Calculated volume per atom, maximum zone-centre phonon frequency without LO shift and minimum optical phonon frequency of crystals that contain fluorine

Each of the 10 crystals that contain fluorine in the table has its volume per atom, maximum zone-centre phonon frequency without LO shift and minimum optical phonon frequency from a calculation with PET-OMat-S+D3(BJ), run in UPET 0.3.1.

| crystal | volume per atom (Å³) | max. phonon at Γ, no LO shift (cm⁻¹) | min. optical phonon at Γ (cm⁻¹) |
|---|---|---|---|
| HgF (I4/mmm) | 19.082 | 327.38 | 39.90 |
| K2TlAgF6 (Fm-3m) | 18.523 | 407.94 | -100.42 |
| HgF2 (rutile) | 17.266 | 449.74 | 31.82 |
| InCuF4 (C2/m) | 14.398 | 454.36 | -42.75 |
| KNaNiF4 (I4mm) | 14.122 | 488.52 | -58.63 |
| K2MgFeF6 (C2/m) | 13.779 | 453.54 | 97.77 |
| SnF4 (C2/c) | 12.227 | 504.22 | 114.01 |
| ZnF2 (rutile) | 12.003 | 502.47 | -34.52 |
| MgF2 (rutile) | 11.110 | 507.38 | -39.46 |
| H3C8NOF2 (P2_1/c) | 10.451 | 3221.73 | 48.31 |

The volume per atom ranges from 10.451 Å³ for H3C8NOF2 to 19.082 Å³ for HgF. As a rule, though not without exceptions, a larger volume per atom goes with a lower maximum zone-centre phonon frequency without LO shift in this table. The tendency does not hold for InCuF4 and K2MgFeF6. The volume per atom of InCuF4 is larger (14.398 Å³ against 13.779 Å³), but its maximum zone-centre phonon frequency without LO shift is higher (454.36 cm⁻¹ against 453.54 cm⁻¹). In the phonon table, a negative frequency stands for an imaginary one. An imaginary frequency means the structure is not stable in this form. Not all of these crystals are necessarily accessible. Calculations like these cannot decide that, and some structures exist only on paper.